**Calculated minimum direct gaps for a set of crystals that contain hafnium**

For 14 crystals that contain hafnium, the minimum direct gaps were computed with PBE in SIESTA 5.4.2. The table shows them. The structures used here were relaxed beforehand with r2SCAN. The mean atomic masses are taken from the formulas and were not calculated.

| crystal | minimum direct gap (eV) | mean atomic mass (u) |
|---|---|---|
| HfWO5 (Pmn2_1) | 1.0 | 63 |
| Cs2HfCl6 (Fm-3m) | 4.2 | 73 |
| Mg4ZrHfO8 (C2/m) | 4.0 | 35 |
| ZrHfPb2O6 (P4mm) | 2.4 | 78 |
| Zr3HfSe8 (P-43m) | 0.5 | 90 |
| KHf2BiO6 (Fm-3m) | 0.9 | 70 |
| Hf2Al3C2N3 (Imm2) | 0.2 | 50 |
| ZrHfO4 (P2_12_12) | 4.3 | 56 |
| Y2HfTiO7 (Cm) | 2.8 | 47 |
| SrHfO3 (P4/mbm) | 3.9 | 63 |
| NaHf2BiO6 (P4mm) | 2.8 | 68 |
| Zr3HfO8 (I4/mmm) | 3.4 | 48 |
| Ba2SrHf4PbO12 (I4/mmm) | 3.8 | 74 |
| LaHfAlPbO6 (F-43m) | 3.3 | 65 |

The minimum direct gap is largest for ZrHfO4 (4.3 eV) and smallest for Hf2Al3C2N3 (0.2 eV). In this table the mean atomic mass and the minimum direct gap show no clear relation. Split the table by whether the crystals contain oxygen: the 11 that do average 3.0 eV in minimum direct gap, the others 1.6 eV.